Effective hole mass and formation energy for crystals of space group Cm: calculated values

The table below gives the effective hole mass and formation energy of 10 crystals of space group Cm, as calculated with PBEsol in VASP 6.6.1.

| crystal | hole mass (mₑ) | formation energy (eV/atom) |
|---|---|---|
| AlGa3Hg2Se4 | 0.4 | −0.42 |
| Al3Ga2In3N8 | 0.4 | −0.66 |
| AlInSbP | 0.2 | −0.15 |
| YAl3PN3 | 0.4 | −1.22 |
| Al5B3N8 | 0.9 | −1.19 |
| MgHf2ZnAl8N12 | 1.4 | −1.39 |
| HfTi2Pb3O9 | 0.5 | −2.49 |
| AlGa3In2AsP5 | 0.2 | −0.33 |
| Cd3SeS2 | 0.3 | −0.59 |
| AlGaIn3P5 | 0.2 | −0.31 |

A mean effective hole mass of 0.8 mₑ is found for the 4 crystals that contain nitrogen, compared with 0.3 mₑ for the rest. Where the formation energy is higher, the effective hole mass is mostly smaller. Against this tendency, AlGa3Hg2Se4 has a higher formation energy than Cd3SeS2 (−0.42 eV/atom against −0.59 eV/atom) and still a larger effective hole mass (0.4 mₑ against 0.3 mₑ).